# Mean nearest-neighbour distance and formation energy of crystals of two elements

The table below lists the mean nearest-neighbour distance and formation energy of 6 crystals of two elements, all calculated with PET-OMAD-S in UPET 0.3.1.

| crystal | structure | mean nearest-neighbour distance (Å) | formation energy (eV/atom) |
|---|---|---|---|
| Ba3Pb2 | P4_32_12 | 3.38 | −0.5798 |
| MgB | P6_3/mmc | 2.04 | 0.2323 |
| AgW4 | I4/m | 2.72 | 0.4209 |
| OsSi | NiAs type | 2.43 | −0.0428 |
| LiI | CsCl type | 3.30 | −1.0653 |
| Sn3C | Pm | 2.33 | 0.5210 |

Sorting the table by mean nearest-neighbour distance shows the formation energy mostly falling, so crystals with a larger mean nearest-neighbour distance usually have a lower formation energy. One exception to this is Ba3Pb2, which has a larger mean nearest-neighbour distance than LiI (3.38 Å against 3.30 Å), yet its formation energy of −0.5798 eV/atom is higher than the −1.0653 eV/atom of LiI. Looking at the formation energy, the values span from −1.0653 eV/atom for LiI to 0.5210 eV/atom for Sn3C.